Data brief: density of states near the Fermi level and formation energy of crystals that contain antimony

Using PBE in VASP, the density of states near the Fermi level and formation energy were calculated for 17 crystals that contain antimony, and the results are tabulated below. Mean atomic masses are given for reference and follow from the formulae.

| crystal | structure | mean atomic mass (u) | DOS within 0.2 eV of the Fermi level (states/eV per atom) | formation energy (eV/atom) |
|---|---|---|---|---|
| MgGa2Sb2 | R-3m | 81.45 | 0.16 | -0.1394 |
| Bi3Sb4I3 | C2/m | 149.47 | 0.62 | -0.0206 |
| In8AuSb | C222 | 123.73 | 0.48 | -0.0469 |
| SrAg4Sb2 | R-3m | 108.95 | 0.14 | -0.3136 |
| CrAlCuSb | P2_1 | 66.07 | 0.56 | 0.1529 |
| Ga3Sb2As4P | R3m | 78.34 | 0.24 | -0.0372 |
| La2CoCuSb4 | P-4m2 | 110.92 | 0.69 | -0.6658 |
| YPd2Sb2 | P4/nmm | 109.05 | 0.51 | -0.7151 |
| SmSbTe | P4/nmm | 133.24 | 2.47 | -1.0493 |
| BaSrPd4Sb4 | C2/m | 113.77 | 0.46 | -0.7640 |
| La2MoSbS2 | P-4m2 | 93.27 | 0.77 | -1.0514 |
| Ga3SbAsP3 | Cm | 62.35 | 0.10 | -0.1209 |
| Ga2SbP | R-3m | 73.05 | 0.44 | -0.0092 |
| FeAgSnSb | Pmn2_1 | 101.05 | 0.81 | 0.1998 |
| CdSnSb2 | R3m | 118.66 | 0.24 | -0.0039 |
| BaPd2BiSb | Pmm2 | 136.18 | 0.55 | -0.7049 |
| CuAuSb2 | P-3m1 | 126.01 | 0.44 | -0.0272 |

Sorting by formation energy does not bring the mean atomic mass into any clear order. Of all the entries, FeAgSnSb has the highest formation energy, at 0.1998 eV/atom. The lowest formation energy, -1.0514 eV/atom, is found for La2MoSbS2.